Calculated mean nearest-neighbour distance, energy above the bulk and layer spacing for sheets that contain titanium

Using Quantum ESPRESSO 7.5 and rev-vdW-DF2, we determined the mean nearest-neighbour distance, energy above the bulk and layer spacing of 7 sheets that contain titanium. The table summarizes these results.

| crystal | form | mean nearest-neighbour distance (Å) | energy above the bulk (J/m²) | layer spacing (Å) |
|---|---|---|---|---|
| Ti2PTe2 | 3 layers | 2.5981 | 0.39 | 9.587 |
| TiTe2 | 2 layers | 2.7682 | 0.44 | 6.608 |
| TiAsI | 2 layers | 2.6309 | 0.45 | 6.309 |
| TiS2 | 4 layers | 2.4409 | 0.40 | 6.074 |
| TiSe2 | 3 layers | 2.5531 | 0.40 | 6.066 |
| Hf3TiS8 | 2 layers | 2.4874 | 0.35 | 5.817 |
| TiPbCl6 | 2 layers | 2.4197 | 0.19 | 5.462 |

The extremes of the energy above the bulk were 0.45 J/m² for TiAsI and 0.19 J/m² for TiPbCl6. A higher energy above the bulk was, as a rule, accompanied by a larger mean nearest-neighbour distance. One deviation concerned TiS2 and Ti2PTe2. Although TiS2 had the higher energy above the bulk, with 0.40 J/m² against 0.39 J/m², its mean nearest-neighbour distance (2.4409 Å) was smaller than that of Ti2PTe2 (2.5981 Å).